### Results for crystals that contain sulfur: effective hole mass and volume per atom

Listed here are the effective hole mass and volume per atom of 9 crystals that contain sulfur. Each value was computed with HSE06 in VASP 6.6.1.

```
crystal	structure	hole mass (mₑ)	volume per atom (Å³)
ZnCd3Te3S	Amm2	0.2	31.11
Ga4Ge2SeS	I-4	0.3	23.17
HfS2	Pca2_1	0.4	19.48
Al3CuAs2S2	P-4m2	0.4	20.69
ZnIn2SeS3	Cm	0.5	25.09
In2S3	R-3c	0.7	22.12
Mg2AlCuS4	I-42m	1.4	20.54
Al3GaTe2S4	Cm	1.7	25.78
Cu3AgSb4S8	Pm	1.8	21.66
```

Of these crystals, Cu3AgSb4S8 has the largest effective hole mass, at 1.8 mₑ. ZnCd3Te3S has the smallest effective hole mass, at 0.2 mₑ. The volume per atom does not follow the effective hole mass in any clear way. The table can be split by whether the crystals contain copper. The 3 that do have a mean effective hole mass of 1.2 mₑ. The others have a mean of 0.6 mₑ.

These calculations do not tell whether each crystal can be made. Some of them exist only on paper.